The table below gives the lattice parameter a, formation energy and density of 9 crystals of space group P-43m that contain phosphorus, all calculated with SevenNet-l3i5 in SevenNet.

| crystal | a (Å) | formation energy (eV/atom) | density (g/cm³) |
|---|---|---|---|
| Al4P3N | 5.213 | -0.6739 | 2.519 |
| B4PN3 | 3.834 | -0.6184 | 3.424 |
| Ga4AsP3 | 5.555 | -0.4014 | 4.329 |
| Ga4As3P | 5.680 | -0.3676 | 4.845 |
| AlIn3P4 | 5.851 | -0.3361 | 4.106 |
| B4P3N | 4.334 | -0.2989 | 3.063 |
| Ga4P3N | 5.255 | -0.2441 | 4.416 |
| Ga4Sb3P | 6.002 | -0.1638 | 5.184 |
| In4P3N | 5.692 | -0.0615 | 5.098 |

- Ga4Sb3P has the highest density in the table (5.184 g/cm³). The lowest density belongs to Al4P3N (2.519 g/cm³).
- As a tendency, a higher density goes with a larger lattice parameter a.
- B4PN3 and Al4P3N go against this. The density of B4PN3 is higher (3.424 g/cm³ against 2.519 g/cm³), but its lattice parameter a is smaller (3.834 Å against 5.213 Å).
- Averaged over the 4 crystals that contain gallium, the density is 4.694 g/cm³, against 3.642 g/cm³ for the rest.